# Table of maximum gap near the Fermi level and substitution energy for point defects in crystals that contain cadmium

Listed below are 14 point defects in crystals that contain cadmium with their maximum gap near the Fermi level and substitution energy. The values were calculated in Quantum ESPRESSO at the PBEsol level.

```
crystal	crystal structure	defect	max. gap near the Fermi level (eV)	substitution energy (eV)
CdSnO3	Pnma	Ga-doped, cell of 40 atoms	0.684	-0.41
MgZn4CdO6	Cm	Ga-doped, cell of 24 atoms	0.589	-0.33
MgZnCdO3	P3m1	F-doped, cell of 24 atoms	0.687	-0.06
Zn3CdSeS3	P3m1	Al-doped, +3% biaxial strain in the (0001) plane, cell of 32 atoms	1.195	0.56
Cd2SeS	P3m1	Ga-doped, cell of 36 atoms	0.606	0.56
ZnCdTe2	P3m1	Al-doped, cell of 36 atoms	0.628	0.85
Zn3CdSe4	P-43m	In-doped, cell of 32 atoms	0.835	1.10
CdTe	zinc blende	Cu-doped, cell of 32 atoms	0.582	1.17
ZnCdSe2	P6_3mc	P-doped, −1.5% biaxial strain in the (0001) plane, cell of 32 atoms	0.623	1.72
Cd3HgSe2S2	Pmm2	P-doped, cell of 32 atoms	0.223	1.72
Cd4TeSe3	Cm	As-doped, cell of 32 atoms	0.218	1.86
Zn5CdS6	P3m1	As-doped, cell of 36 atoms	1.429	2.40
ZnCd2Te2Se	P3m1	N-doped, cell of 24 atoms	0.214	3.12
CdS	zinc blende	N-doped, cell of 32 atoms	0.850	3.62
```

In this set of crystals, the maximum gap near the Fermi level gave no clear indication of the substitution energy. Although In-doped Zn3CdSe4 and N-doped CdS were almost equal in maximum gap near the Fermi level (0.835 eV and 0.850 eV), their substitution energy was not: 1.10 eV for In-doped Zn3CdSe4 and 3.62 eV for N-doped CdS. Splitting the table into the 4 crystals that contain tellurium and the rest gave mean maximum gaps near the Fermi level of 0.410 eV and 0.772 eV.